**Table of elastic constant C33, minimum optical phonon frequency, Young's modulus and elastic constant C13 for crystals that contain germanium**

Calculated values of the elastic constant C33, minimum optical phonon frequency, Young's modulus and elastic constant C13 for 10 crystals that contain germanium are collected in the table. The calculations used SevenNet-l3i5 in SevenNet.

```
crystal            C33 (GPa)  min. optical phonon at Γ (cm⁻¹)  Young's modulus (GPa)  C13 (GPa)
GeCO4 (I-4)               96                            182.7                  91.01       47.2
Zr3Co3Si2Ge (P-6)        242                             96.2                 156.18      143.2
ThMn2Ge2 (I4/mmm)        110                             95.2                 109.51       74.8
Ru5Si4Ge (R-3m)          338                             93.7                 158.18      228.6
In2GeSnO6 (R3)           146                             91.8                 116.91       88.8
HfZn2GeO6 (R3)           258                             74.6                 215.82      125.2
Ge3Pb (P-4m2)             73                             51.1                  37.74       41.8
HfGeSe4 (I4_1/a)         106                             41.2                  60.11       52.3
SiGePbC (R3m)             93                             27.4                  51.37       34.4
Ta2GeC (P3m1)            283                             20.2                  69.49      127.8
```

Of all the crystals listed, Ru5Si4Ge has the highest elastic constant C33 (338 GPa) and Ge3Pb the lowest (73 GPa). In most cases, a crystal with a higher elastic constant C33 also has a higher elastic constant C13. The tendency does not hold for HfZn2GeO6 and Zr3Co3Si2Ge: HfZn2GeO6 has the higher elastic constant C33, 258 GPa against 242 GPa, but a lower elastic constant C13, 125.2 GPa against 143.2 GPa. Not all of these crystals are necessarily possible to make, and some exist only on paper. Calculations like these cannot settle that question.